**Calculated Poisson's ratios of crystals of four elements**

For 13 crystals of four elements, the Poisson's ratios listed here were calculated with PET-OMAD-S, using UPET. Unlike the other columns, the mean atomic mass comes from the formula, not from the calculations.

| crystal | structure | Poisson's ratio | mean atomic mass (u) |
|---|---|---|---|
| Sc2AlInN4 | C2/m | 0.255 | 35.97 |
| Al2BSb2As | P3m1 | 0.277 | 63.87 |
| Ta2Nb3WC6 | C2/m | 0.302 | 74.71 |
| Sc3Al2GaN6 | R3 | 0.323 | 28.55 |
| ScV2GaO8 | P-1 | 0.303 | 28.71 |
| GaAuSiSe4 | I-4 | 0.286 | 87.24 |
| Mg2ZnGeS4 | P4mm | 0.239 | 39.36 |
| Cs2InAgCl6 | Fm-3m | 0.331 | 70.12 |
| GaIn3As3P | R3m | 0.297 | 83.74 |
| AlGa2InAs4 | Cm | 0.276 | 72.62 |
| Al3In3As5P | Cm | 0.294 | 69.25 |
| SrZrAl2Ge2 | Imm2 | 0.327 | 63.01 |
| Li3In2CoO6 | C2/m | 0.294 | 33.78 |

Across these crystals, the Poisson's ratio does not follow the mean atomic mass in any evident way.